Calculated maximum zone-centre phonon frequency without LO shift, mean nearest-neighbour distance and formation energy for crystals of space group P2/m that contain oxygen

Using SevenNet 0.13.0 with SevenNet-l3i5, we computed the maximum zone-centre phonon frequency without LO shift, mean nearest-neighbour distance and formation energy of 12 crystals of space group P2/m that contain oxygen. The table gives the values.

| crystal | max. phonon at Γ, no LO shift (cm⁻¹) | mean nearest-neighbour distance (Å) | formation energy (eV/atom) |
|---|---|---|---|
| Bi4S3O3 | 346.02 | 2.532 | -0.572 |
| NaZnO4 | 1029.79 | 1.688 | -0.748 |
| GaCd4CuO6 | 540.05 | 2.122 | -0.987 |
| AlAuSb4O12 | 645.28 | 2.028 | -1.275 |
| AlCuSb4O12 | 625.33 | 2.020 | -1.391 |
| Mg2ZnCd3O6 | 534.34 | 2.121 | -1.518 |
| Si2GeSnO8 | 881.42 | 1.832 | -2.030 |
| Mg4GaCuO6 | 582.91 | 2.026 | -2.104 |
| Sc4S3O3 | 475.33 | 2.258 | -2.422 |
| TaNb3O8 | 615.02 | 1.991 | -2.460 |
| Y4S3O3 | 449.91 | 2.429 | -2.588 |
| Zr2HfSiO8 | 829.66 | 1.973 | -3.077 |

The mean nearest-neighbour distance and the maximum zone-centre phonon frequency without LO shift mostly moved in opposite directions: where the mean nearest-neighbour distance was larger, the maximum zone-centre phonon frequency without LO shift was usually lower. AlAuSb4O12 and TaNb3O8 went against the tendency. The mean nearest-neighbour distance was larger for AlAuSb4O12 (2.028 Å) than for TaNb3O8 (1.991 Å), while the maximum zone-centre phonon frequency without LO shift of AlAuSb4O12 (645.28 cm⁻¹) was higher than that of TaNb3O8 (615.02 cm⁻¹). We split the table into the 3 crystals that contain sulfur and the rest. Their mean maximum zone-centre phonon frequencies without LO shift were 423.75 cm⁻¹ and 698.20 cm⁻¹.